Computed densities of states near the Fermi level for crystals of space group P4/mmm

For 6 crystals of space group P4/mmm, the densities of states near the Fermi level were calculated with PBE in FLEUR and are given below. The crystal structures had been relaxed beforehand with PBEsol. Unlike the other columns, the mean atomic mass does not come from the calculations but from the formula.

```
crystal   DOS within 0.2 eV of the Fermi level (states/eV per atom)  mean atomic mass (u)
Ni3PtRu4                                                        1.4                 96.93
NiRuSi4                                                         0.3                 45.35
Fe3Pt                                                           0.9                 90.65
Al4PtRh                                                         0.4                 67.65
Zr3NbN4                                                         0.4                 52.83
Mn3NiAs                                                         0.8                 59.69
```

Across the table, mean atomic mass and density of states near the Fermi level largely rise together. Compare Al4PtRh and Mn3NiAs: mean atomic mass 67.65 u and 59.69 u, density of states near the Fermi level 0.4 states/eV per atom and 0.8 states/eV per atom. Despite the higher mean atomic mass, Al4PtRh has the lower density of states near the Fermi level.